**Crystals of space group C2/m that contain carbon: calculated volume per atom and density**

We calculated volume per atom and density for 8 crystals of space group C2/m that contain carbon. The method was PET-MAD-S 1.6, and the program was UPET. The formula of each crystal fixes its mean atomic mass. The calculations play no part in it.

| crystal | volume per atom (Å³) | density (g/cm³) | mean atomic mass (u) |
|---|---|---|---|
| Ta2WC3 | 10.841 | 14.85 | 96.96 |
| HfTa3C2 | 14.284 | 14.44 | 124.23 |
| Ta3NbC4 | 11.146 | 12.73 | 85.47 |
| ZrTa3C2 | 14.439 | 12.61 | 109.68 |
| TiTa3C2 | 13.636 | 12.48 | 102.46 |
| Hf5NbC6 | 12.230 | 11.96 | 88.12 |
| Ta3Nb2C5 | 11.181 | 11.71 | 78.87 |
| Li2CO3 | 8.884 | 2.30 | 12.31 |

- Sorting by the volume per atom roughly sorts the crystals by the mean atomic mass as well, in the same direction.
- Ta3Nb2C5 and Ta2WC3 go against the tendency. The volume per atom is larger for Ta3Nb2C5, at 11.181 Å³ against 10.841 Å³. Its mean atomic mass is still lower, at 78.87 u against 96.96 u.
- The volume per atom in TiTa3C2 13.636 Å³, ZrTa3C2 14.439 Å³, HfTa3C2 14.284 Å³ is not monotonic. Yet only one element changes, down its group.
- The volume per atom ranges from 8.884 Å³ for Li2CO3 to 14.439 Å³ for ZrTa3C2.